For 6 crystals of space group P4/nmm that contain tin, the table gives the density, formation energy and lattice parameter a as calculated with PET-MAD-S 1.6 in UPET 0.3.1. The column of mean atomic mass needs no calculation. We read it off the formula.

\begin{tabular}{lrrrr}
\hline
crystal & density (g/cm³) & formation energy (eV/atom) & mean atomic mass (u) & a (Å) \\
\hline
YPt2SnP & 10.680 & -0.899 & 125.8 & 4.472 \\
LaCu2Sn2 & 7.839 & -0.489 & 100.7 & 4.494 \\
SrSnN2 & 5.856 & -0.460 & 58.6 & 3.988 \\
Sn2SeS & 5.285 & -0.428 & 87.1 & 4.207 \\
SrSnP & 4.592 & -0.876 & 79.1 & 4.375 \\
NaSiSn & 3.601 & 0.116 & 56.6 & 4.776 \\
\hline
\end{tabular}

Of all entries, NaSiSn shows the largest lattice parameter a (4.776 Å), while SrSnN2 shows the smallest lattice parameter a (3.988 Å). In this table, the density and the lattice parameter a show no clear relation.